# Crystals that contain cadmium, calculated band gaps

Values of band gaps for 16 crystals that contain cadmium follow. They were calculated with PBE+D3(BJ) in VASP. The structures used here were relaxed with PBE in advance. The mean atomic mass is not calculated but follows from the formula.

| crystal | band gap (eV) | mean atomic mass (u) |
|---|---|---|
| HgCdTe2 (P-4m2) | 0.0 | 142 |
| CdSnTe3 (R3m) | 0.0 | 123 |
| CdSb (Pbca) | 0.0 | 117 |
| Zn3Cd5Te8 (Cm) | 0.7 | 111 |
| Cd5Te2SeS2 (I-4m2) | 0.4 | 96 |
| Cd3HgO4 (C2/m) | 0.4 | 75 |
| MgCdSe2 (P3m1) | 1.3 | 74 |
| CdS (wurtzite) | 1.1 | 72 |
| ZnCd3O4 (C2/m) | 0.0 | 58 |
| GaInCdO4 (R3m) | 0.6 | 52 |
| MgCdS2 (P3m1) | 1.9 | 50 |
| Cd2SiGeO6 (R3) | 1.8 | 42 |
| Ca3CdCu2O6 (P2/m) | 0.0 | 38 |
| Na6CdCl8 (Fm-3m) | 4.1 | 36 |
| Li6CdCl8 (Fm-3m) | 4.2 | 29 |
| Mg4CdO5 (I4/m) | 2.3 | 29 |

In most cases a crystal with a larger band gap has a lower mean atomic mass. Compared with Ca3CdCu2O6, Zn3Cd5Te8 has the larger band gap (0.7 eV against 0.0 eV), yet its mean atomic mass of 111 u is higher than the 38 u of Ca3CdCu2O6.